Films with (001) faces: work function, mean nearest-neighbour distance and surface energy

Calculated values (PBE, GPAW) of the work function, mean nearest-neighbour distance and surface energy are tabulated for 17 films with (001) faces.

```
crystal,crystal structure,film,work function (eV),mean nearest-neighbour distance (Å),surface energy (J/m²)
InP(001),rock salt,13.8 Å,4.62,2.73,0.37
MnCu5(001),P2/m,19.0 Å,4.62,2.57,1.25
AlPt(001),P2_13,7.4 Å,4.54,2.55,1.37
CoSi(001),P2_13,8.9 Å,4.52,2.32,1.90
WSi2(001),I4/mmm,3.9 Å,4.51,2.54,2.36
NbW2Si6(001),C2/m,18.1 Å,4.25,2.58,2.51
W(001),bcc,14.3 Å,4.13,2.71,4.02
Ga(001),Cmce,11.6 Å,4.08,2.55,0.55
Fe(001),Fd-3m,6.1 Å,4.02,2.37,2.57
Mo(001),bcc,4.7 Å,3.99,2.67,3.43
Al2Ga(001),C2/m,9.4 Å,3.98,2.84,0.65
LaC2(001),I4/mmm,6.6 Å,3.98,1.70,0.77
HfC(001),rock salt,7.0 Å,3.88,2.28,1.76
In(001),fcc,9.5 Å,3.87,3.35,0.36
W3Mo4(001),C2/m,10.5 Å,3.81,2.63,3.17
Ti2O3(001),Pnma,12.3 Å,3.52,2.00,1.76
Nb4N5(001),I4/m,8.6 Å,3.29,2.06,1.30
```

A clear difference in the mean nearest-neighbour distance (2.28 Å against 3.35 Å) is found between HfC(001) and In(001), despite almost equal work functions (3.88 eV against 3.87 eV). No clear relation between the work function and the mean nearest-neighbour distance is seen in this table. A mean work function of 4.43 eV is found for the 3 crystals that contain silicon, against 4.02 eV for the rest.